Sheets that contain selenium compared by effective hole mass, band gap and effective electron mass

We calculated the effective hole mass, band gap and effective electron mass for 6 sheets that contain selenium, using LDA in GPAW with local orbitals, and collected the results in the table that follows. The starting point is a set of structures relaxed with r2SCAN, a different method from the one behind these results.

```
crystal	hole mass (mₑ)	band gap (eV)	electron mass (mₑ)
CdSnSe2	0.660	1.31	0.31
HgSnSe2	0.768	1.24	0.36
ZnSnSe2	0.776	1.36	0.28
GaSe	2.528	1.81	0.14
AlSe	2.592	1.88	0.48
InSe	3.691	1.36	0.17
```

AlSe comes out with the largest band gap in the table, 1.88 eV, while HgSnSe2 has the smallest, 1.24 eV. Looking across the table, a larger effective hole mass tends to come with a larger band gap. Compare InSe with GaSe. The effective hole mass is larger for InSe (3.691 mₑ against 2.528 mₑ), but the band gap of InSe is smaller (1.36 eV against 1.81 eV). Averaged over the 3 crystals that contain tin, the band gap is 1.30 eV. For the remaining ones it is 1.68 eV.